Band gaps in crystals that contain sodium, computed values

Using Elk 10.4.9 with PBEsol, band gaps were calculated for 11 crystals that contain sodium. The table gives the results. Mean atomic mass follows from the chemical formula alone and is given for comparison.

```
crystal             band gap (eV)  mean atomic mass (u)
Na6BiAs (P-6m2)              0.00                  52.7
NaYAsBr (P4/mmm)             0.00                  66.7
Na4IBr3 (Pm-3m)              3.88                  57.3
Na4HgP2 (R-3m)               0.92                  50.6
Na4LiF5 (R-3m)               6.41                  19.4
KNa2AgO2 (I4mm)              1.79                  37.5
Na2S (Pnma)                  2.15                  26.0
NaSn3 (Cu3Au type)           0.00                  94.8
NaLiTaNbO6 (R3)              3.13                  40.0
NaMgF3 (Cmcm)                6.73                  20.9
NaIn3 (Cu3Au type)           0.00                  91.9
```

In general, the band gap falls as the mean atomic mass rises, with a few departures. Na4IBr3 and KNa2AgO2 go against this: Na4IBr3 has the higher mean atomic mass (57.3 u against 37.5 u), yet its band gap is larger, 3.88 eV against 1.79 eV.